Crystals that contain platinum and their elastic constant C11, elastic constant C12, elastic constant C44 and density

The table below lists the elastic constant C11, elastic constant C12, elastic constant C44 and density of 11 crystals that contain platinum. All values were calculated with MACE-MPA-0 in MACE.

```
crystal        structure  C11 (GPa)  C12 (GPa)  C44 (GPa)  density (g/cm³)
FeCo2Ni4Pt         P-4m2      301.6     162.41      135.5             10.7
Fe2Pd3Pt3           P4mm      288.6     166.07      116.1             14.2
Ni6PtSn           P4/mmm      266.2     146.81      109.3             11.0
NbPt2             I4/mmm      269.6     268.88       92.9             16.0
NbAlCuPt           F-43m      171.3     178.95       70.3             10.3
Pt2Si       antifluorite      250.4     162.38       51.6             14.8
AuPdPtSn           F-43m      128.1     157.17       51.1             14.6
TiAl3Pt2           P-3m1      169.4     108.78       47.5              9.2
NbPt           NiAs type      166.7     174.38       27.4             12.5
NbPtSi      half-Heusler      214.1     169.57       17.1              9.8
CdAu2Pt2Ge         P-6m2      160.0     140.74        4.1             15.3
```

The elastic constant C12 does not follow the density in any evident way. The density ranges from 9.2 g/cm³ for TiAl3Pt2 to 16.0 g/cm³ for NbPt2.